Calculated shear modulus and volume per atom of crystals of space group I4/mmm

Calculations with PBE in SIESTA were carried out for 11 crystals of space group I4/mmm, and the resulting shear modulus and volume per atom are tabulated below.

| crystal | shear modulus (GPa) | volume per atom (Å³) |
|---|---|---|
| Sr2Ca2AsPBr2 | 23.77 | 29.4 |
| CaSc2CO2 | 44.98 | 15.2 |
| BaO2 | 33.15 | 17.2 |
| Li2PtH4 | 16.06 | 9.6 |
| Li2NiH4 | 14.41 | 8.3 |
| MgZn2CdO4 | 67.51 | 11.0 |
| K5NaAu2O2 | 13.93 | 27.8 |
| ZrH2 | 30.69 | 9.2 |
| C | 409.25 | 6.1 |
| Sr4As2O | 33.82 | 28.1 |
| KNa5Au2O2 | 21.77 | 21.2 |

At one end of the range lies Sr2Ca2AsPBr2, whose volume per atom of 29.4 Å³ is the largest in the table. At the other end lies C, with 6.1 Å³. The volume per atom and the shear modulus appear to vary independently of each other in this set. The table may be divided into the 3 crystals that contain hydrogen and the others. The mean volume per atom is 9.0 Å³ in the first group and 19.5 Å³ in the second.